The table below lists the minimum direct gap and effective electron mass of 12 crystals that contain selenium, all calculated with r2SCAN+D3(BJ) in VASP. For the record, r2SCAN was used to relax the crystal structures before these values were calculated.

| crystal | minimum direct gap (eV) | electron mass (mₑ) |
|---|---|---|
| Cd3HgSe2S2 (Pmm2) | 0.716 | 0.1 |
| Cd5Te4Se (I-4) | 1.093 | 0.1 |
| Cd5Te2SeS2 (R3m) | 0.435 | 0.1 |
| Cd4TeSe2S (Pmm2) | 0.828 | 0.1 |
| Zn3HgSe2S2 (Pmm2) | 1.131 | 0.1 |
| Zn2Cd2SeS3 (R3m) | 0.967 | 0.2 |
| Mg3HgSe2S2 (Pmm2) | 1.838 | 0.2 |
| LuAgSeS (I4_1md) | 2.233 | 0.2 |
| Be3HgSe2S2 (Pmm2) | 1.874 | 0.3 |
| Zn5PbSe6 (P3m1) | 1.339 | 0.8 |
| RbBSe3 (P2_1/c) | 1.999 | 1.0 |
| Ge4Se7S (C2) | 2.324 | 1.2 |

For minimum direct gap, the extremes are Ge4Se7S (2.324 eV), with the largest value, and Cd5Te2SeS2 (0.435 eV), with the smallest value. Crystals with a larger minimum direct gap tend to have a larger effective electron mass as well, though there are exceptions. Exceptions exist. For LuAgSeS, the minimum direct gap is 2.233 eV and the effective electron mass 0.2 mₑ, for Zn5PbSe6 they are 1.339 eV and 0.8 mₑ, so the minimum direct gap of LuAgSeS is larger while its effective electron mass is smaller.